The basal-plane lattice thermal conductivity at 300 K, bulk modulus, c-axis phonon-limited electron mobility at 300 K and phonon-limited hole mobility at 300 K of 8 crystals of space group P-4m2 are given below. These values come from calculations with PBEsol in Quantum ESPRESSO 7.5. The mobility also draws on other calculations: HSE06 bands from VASP, and GGA electron–phonon couplings from Quantum ESPRESSO.

| crystal | basal-plane lattice thermal conductivity at 300 K (W/(m K)) | bulk modulus (GPa) | c-axis phonon-limited electron mobility at 300 K (cm²/(V s)) | hole mobility at 300 K (cm²/(V s)) |
|---|---|---|---|---|
| ScInN2 | 63.6 | 141.46 | 500.0 | 43.87 |
| InBN2 | 41.4 | 219.97 | 686.4 | 85.49 |
| AlInP2 | 38.7 | 76.57 | 431.6 | 183.23 |
| Zn2TeS | 13.1 | 62.46 | 570.4 | 184.66 |
| AlInAs2 | 21.7 | 63.61 | 2608.7 | 331.35 |
| AlBP2 | 96.6 | 115.75 | 309.1 | 402.05 |
| Al2SbP | 36.8 | 67.55 | 819.3 | 654.15 |
| AlBAs2 | 85.5 | 95.63 | 253.0 | 837.38 |

- Next we compare the bulk modulus with the basal-plane lattice thermal conductivity at 300 K. Crystals with a higher bulk modulus mostly have a higher basal-plane lattice thermal conductivity at 300 K as well.
- An exception to the trend: InBN2 has a higher bulk modulus than AlBP2 (219.97 GPa against 115.75 GPa), but a lower basal-plane lattice thermal conductivity at 300 K (41.4 W/(m K) against 96.6 W/(m K)).
- Split the table into two groups. The 3 crystals that contain boron have a mean bulk modulus of 143.78 GPa. The others have a mean of 82.33 GPa.